The values of net spin moments per atom outside the frozen 4f shells in the table come from PBE calculations in VASP on 11 crystals that contain dysprosium. The column for mean atomic mass follows directly from each formula and involves no calculation of the crystal.

```
crystal                 mean atomic mass (u)  net moment per atom, without frozen 4f (μB)
Dy3V13C2 (P6/mmm)                         65                                         0.00
PrDy2Fe6Ni3 (R-3m)                        81                                         1.14
DyNi5Sn (P6_3/mmc)                        82                                         0.03
Dy2Co3Ge5 (C2/c)                          86                                         0.06
DyNi2Ge (Pnma)                            88                                         0.00
DyNiAs2 (P4/nmm)                          93                                         0.00
Dy4InNi2Ge4 (C2/m)                       107                                         0.00
Dy5Ni2Sb (I4/mcm)                        131                                         0.00
Dy11In5Tl4Fe4 (Cmmm)                     142                                         0.20
DyMn2In2Pt4 (P6_3/mmc)                   142                                         0.93
Dy3CrPt2Sb3 (I4_1md)                     144                                         0.38
```

The net spin moment per atom outside the frozen 4f shells does not follow the mean atomic mass in any clear way here. Despite a similar mean atomic mass, 142 u for DyMn2In2Pt4 and 144 u for Dy3CrPt2Sb3, the two differ clearly in the net spin moment per atom outside the frozen 4f shells: 0.93 μB against 0.38 μB. Calculations of this kind do not show whether all of these crystals can be made, and some of them exist only on paper.